Computed elastic constant C33 and Young's modulus of selected crystals of four elements

The table lists the elastic constant C33 and Young's modulus of 15 crystals of four elements, calculated with SevenNet-l3i5 in SevenNet 0.13.0.

| crystal | C33 (GPa) | Young's modulus (GPa) |
|---|---|---|
| BeHg2Te2Se (I-4m2) | 62 | 41 |
| Ge2SnTeSe2 (P-3m1) | 76 | 74 |
| Al3SbAsP (P3m1) | 105 | 73 |
| Al2PbB2O7 (R32) | 134 | 80 |
| GePbSeS (P4/mmm) | 141 | 77 |
| Ti2RuBiO6 (R3) | 170 | 101 |
| YTaCu8Ag2 (R3m) | 185 | 101 |
| HfTiMn2O6 (R3) | 202 | 138 |
| Lu2ScAlO6 (R-3) | 207 | 200 |
| Ba2TiMnO6 (P4/mmm) | 215 | 231 |
| ZrZn2GeO6 (R3) | 230 | 199 |
| Sr3HfNb2O9 (P-3m1) | 234 | 181 |
| NbAlMoC (P-6m2) | 244 | 170 |
| Ca2ZrSnO6 (P4/mmm) | 303 | 206 |
| VGaSi2O8 (I-4m2) | 352 | 196 |

- The elastic constant C33 and the Young's modulus tend to rise together: a higher elastic constant C33 usually goes with a higher Young's modulus.
- NbAlMoC and Lu2ScAlO6 break the pattern. The elastic constant C33 is 244 GPa for NbAlMoC and 207 GPa for Lu2ScAlO6, yet the Young's modulus of NbAlMoC, 170 GPa, is lower than the 200 GPa of Lu2ScAlO6.
- The tendency also fails for VGaSi2O8 and Ba2TiMnO6. Although VGaSi2O8 has the higher elastic constant C33, 352 GPa against 215 GPa for Ba2TiMnO6, its Young's modulus of 196 GPa is lower than that of Ba2TiMnO6, which is 231 GPa.
- The Young's modulus of Ba2TiMnO6, 231 GPa, is the highest value in the table, and that of BeHg2Te2Se, 41 GPa, is the lowest.
- For the 3 crystals that contain selenium, the mean Young's modulus comes to 64 GPa. The remaining crystals have a mean of 156 GPa.